We calculated the density of states near the Fermi level and substitution energy of 13 hydrogen-doped crystals with PBEsol in VASP 6.6.1. The results are collected in the table below.

| crystal | crystal structure | defect | DOS within 0.4 eV of the Fermi level (states/eV per atom) | substitution energy (eV) |
|---|---|---|---|---|
| BaSrNb2O6 | Fm-3m | H-doped, cell of 30 atoms | 0.3 | 5.346 |
| Hf3CN2 | P2/m | H-doped, cell of 24 atoms | 0.2 | 2.797 |
| Zr3O | R-3c | H-doped, cell of 32 atoms | 0.7 | 5.276 |
| ZrHf2N2 | R3m | H-doped, cell of 35 atoms | 0.5 | 3.277 |
| LiMg6MnO8 | P4/mmm | H-doped, cell of 32 atoms | 0.1 | 5.289 |
| ZrHf4N5 | R-3m | H-doped, cell of 30 atoms | 0.3 | 3.153 |
| NbN | NiAs type | H-doped, cell of 36 atoms | 0.3 | 2.983 |
| Sr2TiRuO6 | P4/mmm | H-doped, cell of 40 atoms | 0.4 | 3.257 |
| TiN | rock salt | H-doped, cell of 32 atoms | 0.4 | 2.383 |
| Zr2HfCN2 | P3m1 | H-doped, cell of 24 atoms | 0.3 | 2.865 |
| ZrN | rock salt | H-doped, cell of 32 atoms | 0.3 | 2.747 |
| OsO2 | P4_2/mnm | H-doped, cell of 24 atoms | 0.6 | 3.188 |
| TaNbN2 | P-6 | H-doped, cell of 36 atoms | 0.2 | 3.471 |

Of all crystals in the table, H-doped BaSrNb2O6 has the highest substitution energy and H-doped TiN the lowest. In this table, the substitution energy and the density of states near the Fermi level show no clear relation. Although H-doped BaSrNb2O6 and H-doped Zr3O are almost equal in substitution energy (5.346 eV, 5.276 eV), they differ clearly in density of states near the Fermi level (0.3 states/eV per atom, 0.7 states/eV per atom). The 5 crystals that contain oxygen have a mean substitution energy of 4.471 eV. The mean for the other crystals is 2.960 eV.

Each defect is neutral, and its energy is counted relative to the pure elements, which supply or take up the exchanged atoms.